# Crystals of space group Fmm2 that contain oxygen compared by formation energy and lattice parameter a

The formation energy and lattice parameter a shown here were calculated for 10 crystals of space group Fmm2 that contain oxygen with the unnamed plane-wave code at the PBEsol level. The mean atomic mass needs no calculation, since it follows from each formula.

```
crystal,formation energy (eV/atom),a (Å),mean atomic mass (u)
Zr2HfSnSe2O6,-2.4469,7.26,61
La3Lu3Ga2O10,-2.8064,8.92,69
La3Gd3Ga2O10,-2.8047,9.12,66
Zr2HfSnS2O6,-2.5185,7.25,53
Zr2HfSnTe2O6,-2.3065,6.74,69
Sr3La3Ga2O10,-2.7154,9.35,54
Zn2AlAgS2O2,-1.1527,7.16,45
La3Eu3Ga2O10,-2.7365,9.25,65
Cs4Ag3AuO4,-0.8093,6.14,93
Cs4AgAu3O4,-0.8393,6.14,108
```

- For most crystals, the larger the lattice parameter a, the lower the formation energy.
- Compare Sr3La3Ga2O10 and La3Lu3Ga2O10. With 9.35 Å, the lattice parameter a of Sr3La3Ga2O10 is larger than the 8.92 Å of La3Lu3Ga2O10, yet its formation energy, −2.7154 eV/atom, is higher than −2.8064 eV/atom.
- With lattice parameters a of 7.26 Å and 7.16 Å, Zr2HfSnSe2O6 and Zn2AlAgS2O2 are close in lattice parameter a. Their formation energies, −2.4469 eV/atom and −1.1527 eV/atom, differ clearly.

Some of these crystals exist only on paper. Calculations like these cannot tell whether each of them can be made.